# How crystals that contain cobalt compare in Fermi velocity, degree of spin polarisation near the Fermi level and mean nearest-neighbour distance

What follows are the calculated Fermi velocity, degree of spin polarisation near the Fermi level and mean nearest-neighbour distance of 11 crystals that contain cobalt. The method was PBE, and the program was CP2K 2026.2. No calculation was needed for the mean atomic mass. The chemical formula fixes it.

```
crystal   structure  mean Fermi velocity (×10⁵ m/s)  mean atomic mass (u)  degree of spin polarisation (%)  mean nearest-neighbour distance (Å)
Co2NiGe     Heusler                             2.6                    62                            56.58                                 2.47
CoRh        WC type                             3.8                    81                            29.94                                 2.60
FeCo        WC type                             2.4                    57                            75.69                                 2.50
CdCoO2       P4/mmm                             1.3                    51                            98.64                                 2.25
CoSi      CsCl type                             2.7                    44                            57.81                                 2.41
AlGaCoPd       P4mm                             6.7                    66                            12.67                                 2.54
AlCo2Ru     Heusler                             3.9                    61                             9.78                                 2.54
CoH       rock salt                             3.5                    30                            58.80                                 1.85
AlCo        WC type                             4.7                    43                            29.51                                 2.47
Co2Rh     CdI2 type                             3.3                    74                            54.25                                 2.52
CoGe2     CdI2 type                             4.2                    68                            29.48                                 2.43
```

The Fermi velocity spans a range from 1.3 ×10⁵ m/s for CdCoO2 to 6.7 ×10⁵ m/s for AlGaCoPd. The degree of spin polarisation near the Fermi level and the Fermi velocity mostly pull in opposite directions. A higher degree of spin polarisation near the Fermi level usually comes with a lower Fermi velocity. The tendency does not hold for CoH and Co2NiGe. Of the two, CoH has the higher degree of spin polarisation near the Fermi level, at 58.80 % compared with 56.58 %. But its Fermi velocity of 3.5 ×10⁵ m/s is higher than the 2.6 ×10⁵ m/s of Co2NiGe. Among the crystals, 3 contain aluminium. Their mean Fermi velocity is 5.1 ×10⁵ m/s, compared with 3.0 ×10⁵ m/s for the others.